**Computed minimum direct gaps of selected crystals that contain copper**

Using HSE12 as implemented in VASP 6.6.1, the minimum direct gaps of 8 crystals that contain copper were calculated. The results are shown below. All structures used here had first been relaxed with HSE06. The mean atomic mass is taken from the formula of each crystal, not from the calculations.

```
crystal,structure,minimum direct gap (eV),mean atomic mass (u)
In2CuAgTe2Se2,C2,1.1,101.8
Cu2GePbSe2S2,C2,2.6,78.6
CdCu2GeSe2S2,C2,1.7,66.8
ZnCu2GeSe2S2,C2,1.7,60.9
BaCu2O2,I4_1/amd,3.1,59.3
CaCu2GeSe2S2,C2,2.6,57.7
MgCu2GeSe2S2,C2,2.1,55.8
SrCu2O2,I4_1/amd,3.7,49.3
```

The minimum direct gap and the mean atomic mass tend to move in opposite directions: a larger minimum direct gap usually comes with a lower mean atomic mass. Not every pair follows the pattern. For Cu2GePbSe2S2 and ZnCu2GeSe2S2, the minimum direct gaps are 2.6 eV and 1.7 eV, so Cu2GePbSe2S2 has the larger minimum direct gap, yet the mean atomic masses are 78.6 u and 60.9 u, and the mean atomic mass of Cu2GePbSe2S2 is the higher one.